Maximum atomic spin moment, distance to the site's neighbours and change in volume per atom of point defects in crystals that contain yttrium

Below are maximum atomic spin moment, distance to the site's neighbours and change in volume per atom of 14 point defects in crystals that contain yttrium. All values come from r2SCAN calculations in VASP.

<table>
<tr><th>crystal</th><th>crystal structure</th><th>defect</th><th>max. spin moment of an atom (μB)</th><th>mean distance to neighbours (Å)</th><th>change in volume (%)</th></tr>
<tr><td>YAsO4</td><td>I4_1/a</td><td>Ca-doped, cell of 24 atoms</td><td>0.082</td><td>2.4198</td><td>1.272</td></tr>
<tr><td>Y2CdP2Br2</td><td>R3m</td><td>12.5% Se</td><td>0.088</td><td>2.8612</td><td>-1.251</td></tr>
<tr><td>LaYP2O8</td><td>I-4m2</td><td>16.7% Ge</td><td>0.123</td><td>1.7433</td><td>2.017</td></tr>
<tr><td>Y3ScO6</td><td>R3</td><td>Ba-doped, cell of 30 atoms</td><td>0.201</td><td>2.6539</td><td>2.331</td></tr>
<tr><td>LuYTa2O8</td><td>P2</td><td>Hf-doped, cell of 24 atoms</td><td>0.225</td><td>2.0959</td><td>0.015</td></tr>
<tr><td>Y2O3</td><td>P-3m1</td><td>11.1% As</td><td>0.281</td><td>2.7681</td><td>17.604</td></tr>
<tr><td>Y6ScAlN8</td><td>C2/m</td><td>12.5% C</td><td>0.317</td><td>2.4026</td><td>2.370</td></tr>
<tr><td>KYS2</td><td>R-3m</td><td>7.14% As</td><td>0.334</td><td>2.8803</td><td>1.365</td></tr>
<tr><td>YBi2ClO4</td><td>P4/mmm</td><td>S-doped, cell of 32 atoms</td><td>0.360</td><td>3.5718</td><td>-0.675</td></tr>
<tr><td>YAlO3</td><td>R32</td><td>16.7% N</td><td>0.530</td><td>2.1055</td><td>2.299</td></tr>
<tr><td>YTaO4</td><td>P2/c</td><td>25% Hf</td><td>0.611</td><td>2.2106</td><td>-3.060</td></tr>
<tr><td>Y2TaNbO8</td><td>C2</td><td>Zr-doped, cell of 24 atoms</td><td>0.719</td><td>2.2420</td><td>-2.512</td></tr>
<tr><td>YScF6</td><td>Fm-3m</td><td>Ti-doped, cell of 32 atoms</td><td>0.898</td><td>1.9963</td><td>-9.764</td></tr>
<tr><td>YPtSb</td><td>half-Heusler</td><td>25% V</td><td>2.074</td><td>2.6557</td><td>-3.751</td></tr>
</table>

No clear link between the change in volume per atom and the distance to the site's neighbours appears here. S-doped YBi2ClO4 has the largest distance to the site's neighbours in the table, 3.5718 Å. The smallest distance to the site's neighbours, 1.7433 Å, belongs to LaYP2O8 with 16.7% Ge.